The table below lists the calculated minimum direct gaps of 9 crystals of space group R-3m, obtained with HSEsol in the unnamed code. All geometries come from an earlier relaxation with PBE. Only the mean atomic mass was obtained without calculation, simply from the formula.

```
crystal   mean atomic mass (u)  minimum direct gap (eV)
SiGe3                     61.5                      0.9
CuAg3I4                  111.8                      1.5
CuAg3Br4                  88.3                      1.6
CsS2O6                    32.6                      1.8
Ga3In2N5                  50.9                      1.8
RbKSn2O3                  58.6                      1.9
ScGaN2                    35.7                      2.4
ScAlN2                    25.0                      2.7
Sc3In2N5                  43.5                      3.0
```

Of all entries, Sc3In2N5 shows the largest minimum direct gap (3.0 eV), while SiGe3 shows the smallest (0.9 eV). If the rows are compared pairwise, the one with the larger minimum direct gap usually has the lower mean atomic mass. Compare Sc3In2N5 with CsS2O6. With 3.0 eV against 1.8 eV, Sc3In2N5 has the larger minimum direct gap, and still its mean atomic mass is higher: 43.5 u against 32.6 u. Averaged over the 3 crystals that contain scandium, the minimum direct gap comes to 2.7 eV, compared with 1.6 eV for the rest.